This table holds calculated effective electron mass, formation energy and band gap for 8 crystals that contain nitrogen. The method was r2SCAN, and the program was the unnamed code.

```
crystal,electron mass (mₑ),formation energy (eV/atom),band gap (eV)
Mg2TaN3 (C2/m),0.4,-1.3213,1.54
Ga3In2N5 (I-4m2),0.1,-0.3738,0.86
HfPbN2 (Ima2),0.4,-0.8418,2.52
Ca3Mg3N4 (P2/m),0.2,-0.8234,0.76
YAlInN3 (Cm),0.4,-1.0889,2.46
YAl4N5 (I4/mmm),0.2,-1.2604,1.16
Ge3Sn3N8 (Cc),0.2,0.0482,1.59
Ga5In3N8 (P3m1),0.1,-0.3660,0.74
```

The band gap is largest for HfPbN2 and smallest for Ga5In3N8. The two values are 2.52 eV and 0.74 eV. In most cases, where the band gap is larger, the effective electron mass is larger. The trend fails for Ga3In2N5 against Ca3Mg3N4. Band gap: 0.86 eV and 0.76 eV. Effective electron mass: 0.1 mₑ and 0.2 mₑ. The effective electron mass of Ga3In2N5 is smaller despite the larger band gap.